## Results for tin-doped crystals: substitution energy and change in volume per atom

With the unnamed code, the substitution energy and change in volume per atom were computed at the LDA level for 8 tin-doped crystals, which are collected in the following table.

```
crystal    crystal structure                      defect  substitution energy (eV)  change in volume (%)
KCoO2                 P4/nmm  Sn-doped, cell of 32 atoms                     -0.85                  3.74
CoSi2               fluorite  Sn-doped, cell of 24 atoms                      1.77                  3.28
Al3GaO6                   R3  Sn-doped, cell of 40 atoms                      3.67                  2.67
YIr2Si2               I4/mmm  Sn-doped, cell of 25 atoms                      1.99                  2.63
TiTaNbC3                P3m1  Sn-doped, cell of 24 atoms                      5.98                  1.54
AlGa3P4                P-43m  Sn-doped, cell of 32 atoms                      1.75                  1.28
Ga2BiAs                  R3m  Sn-doped, cell of 52 atoms                      0.32                  0.52
AlGaBi2O6                 R3  Sn-doped, cell of 40 atoms                      0.63                 -0.46
```

Within this set of crystals, the change in volume per atom cannot be inferred from the substitution energy, since no clear connection between the two is present. A similar substitution energy does not imply a similar change in volume per atom, as seen for Sn-doped CoSi2 (1.77 eV, 3.28 %) and Sn-doped AlGa3P4 (1.75 eV, 1.28 %).

The defects are neutral, and their energies are given for atoms exchanged with the pure elements.